The table below gives the surface energy, electron affinity, mean nearest-neighbour distance and band gap of 9 films with (11-20) faces, which I calculated with PBEsol in VASP.

| crystal | crystal structure | film | surface energy (J/m²) | electron affinity (eV) | mean nearest-neighbour distance (Å) | band gap (eV) |
|---|---|---|---|---|---|---|
| AlN(11-20) | P6_3/mmc | 13.2 Å | 2.145 | 2.578 | 1.894 | 2.1 |
| LaAlO3(11-20) | R-3c | 10.7 Å | 1.421 | 2.573 | 1.968 | 3.7 |
| CaCuSb(11-20) | P6_3/mmc | 6.6 Å | 1.023 | 3.809 | 2.686 | 0.4 |
| LaZnAgAs2(11-20) | P3m1 | 6.4 Å | 0.835 | 3.542 | 2.589 | 0.4 |
| ZnSiSbAs(11-20) | R3m | 8.2 Å | 0.628 | 4.587 | 2.398 | 0.3 |
| GaInSb2(11-20) | P3m1 | 4.5 Å | 0.378 | 3.810 | 2.649 | 1.3 |
| MgZn2Te3(11-20) | P3m1 | 8.7 Å | 0.316 | 3.413 | 2.619 | 2.0 |
| MgCdTe2(11-20) | R3m | 9.2 Å | 0.313 | 3.695 | 2.754 | 1.9 |
| Cd2SeS(11-20) | R3m | 4.2 Å | 0.311 | 3.848 | 2.484 | 2.0 |

At the top end of band gap is LaAlO3(11-20) with 3.7 eV. At the bottom end is ZnSiSbAs(11-20) with 0.3 eV. On the whole, the electron affinity falls as the band gap rises, though not for every pair. The tendency does not hold for Cd2SeS(11-20) and LaZnAgAs2(11-20). Although Cd2SeS(11-20) has the larger band gap, 2.0 eV compared with 0.4 eV, its electron affinity of 3.848 eV is larger than the 3.542 eV of LaZnAgAs2(11-20). Among the 3 entries that contain antimony, the band gap averages 0.7 eV. The remaining crystals average 2.0 eV.